For 8 crystals that contain magnesium, we calculated the minimum direct gaps. The calculations used PBE0@PBE and were carried out in GPAW 26.7.0. A separate method, PBEsol, was used to relax the structures first. Unlike the other columns, the mean atomic mass is not a calculated value. It is read off the formula. A calculation does not prove that a crystal can be made. Some of the crystals here exist only on paper.

| crystal | structure | minimum direct gap (eV) | mean atomic mass (u) |
|---|---|---|---|
| Mg2Cd4Te3S3 | P3m1 | 1.8 | 81 |
| Mg3Hg3Se2S4 | Cm | 2.1 | 80 |
| MgGeAs2 | Pna2_1 | 2.2 | 62 |
| LiMgSb | half-Heusler | 3.1 | 51 |
| MgZnO2 | R3m | 4.2 | 30 |
| Mg2SiSnO6 | R3 | 6.1 | 29 |
| CaMgC2O6 | R-3 | 8.5 | 18 |
| MgCN2 | R-3m | 6.7 | 16 |

- Of all the crystals here, CaMgC2O6 has the largest minimum direct gap, at 8.5 eV. Mg2Cd4Te3S3 has the smallest, at 1.8 eV.
- There is a clear tendency here. The minimum direct gap is usually smaller when the mean atomic mass is higher.
- The tendency does not hold for CaMgC2O6 and MgCN2. Of the two, CaMgC2O6 has the higher mean atomic mass, at 18 u compared with 16 u. But its minimum direct gap of 8.5 eV is larger than the 6.7 eV of MgCN2.
- The 3 crystals that contain oxygen have a mean minimum direct gap of 6.3 eV. The others average 3.2 eV.